### Computed density and mean nearest-neighbour distance for crystals of space group Pmm2 that contain oxygen

Runs in MACE with MACE-MPA-0+D3(BJ) gave the density and mean nearest-neighbour distance of the 10 crystals of space group Pmm2 that contain oxygen listed in the table. Unlike the other columns, the mean atomic mass followed directly from the formula.

| crystal | mean atomic mass (u) | density (g/cm³) | mean nearest-neighbour distance (Å) |
|---|---|---|---|
| Ca2ZrTiO6 | 32 | 3.860 | 2.0084 |
| MgZn3O4 | 36 | 4.887 | 1.9807 |
| ZrTiSn2O6 | 47 | 5.531 | 2.0177 |
| TaVO5 | 45 | 5.601 | 1.8270 |
| BaZr2SnO6 | 53 | 5.881 | 2.1797 |
| TaNbO5 | 51 | 5.891 | 1.9001 |
| Ba2ScTaO6 | 60 | 6.949 | 2.1731 |
| Sn3PbO4 | 78 | 7.035 | 2.2436 |
| SrHf2PbO6 | 75 | 8.752 | 2.1610 |
| ZrHf3O8 | 63 | 9.347 | 2.0638 |

A larger mean nearest-neighbour distance tended to go with a higher mean atomic mass in this table. Ca2ZrTiO6 and TaVO5 were one exception. Although Ca2ZrTiO6 had the larger mean nearest-neighbour distance (2.0084 Å, against 1.8270 Å for TaVO5), its mean atomic mass of 32 u was lower than the 45 u of TaVO5. Of the crystals in the table, Sn3PbO4 had the largest mean nearest-neighbour distance (2.2436 Å) and TaVO5 the smallest mean nearest-neighbour distance (1.8270 Å).